Table of band gap and surface energy for films with (11-20) faces that contain tellurium

In the table, 16 films with (11-20) faces that contain tellurium are listed together with their band gap and surface energy, obtained from PBEsol calculations performed in Quantum ESPRESSO 7.5.

```
crystal	crystal structure	film	band gap (eV)	surface energy (J/m²)
ZrTe(11-20)	NiAs type	7.4 Å	0.00	1.044
FeTe(11-20)	NiAs type	8.0 Å	0.00	0.940
Pt2Te2SeS(11-20)	P3m1	5.8 Å	0.00	0.870
NiTeSe(11-20)	P3m1	9.2 Å	0.00	0.779
CrPtTe2(11-20)	P-3m1	8.3 Å	0.00	0.546
Sn2TeSe(11-20)	R-3m	6.5 Å	0.00	0.517
Cr3Te2Se(11-20)	P-6m2	7.6 Å	0.00	0.449
AlCuTe2(11-20)	P3m1	6.4 Å	0.22	0.294
MgCdTe2(11-20)	P3m1	9.1 Å	2.05	0.281
CdPb4Te4S(11-20)	R3m	8.8 Å	0.95	0.279
GeTe(11-20)	R3m	4.2 Å	0.38	0.279
InCuTeS(11-20)	R3m	4.2 Å	1.10	0.266
Cd2TeSe(11-20)	R3m	4.5 Å	1.91	0.239
CdHg2Te3(11-20)	P3m1	6.9 Å	0.94	0.223
InAuTe2(11-20)	R3m	4.5 Å	1.34	0.163
Hg2TeSe(11-20)	R3m	9.0 Å	0.53	0.148
```

Of the crystals listed, ZrTe(11-20) has the highest surface energy, 1.044 J/m², and Hg2TeSe(11-20) has the lowest surface energy, 0.148 J/m². In general, the band gap is smaller where the surface energy is higher. A counterexample is MgCdTe2(11-20), whose surface energy (0.281 J/m²) is higher than that of Hg2TeSe(11-20) (0.148 J/m²) but whose band gap (2.05 eV) is larger than the value for Hg2TeSe(11-20) (0.53 eV).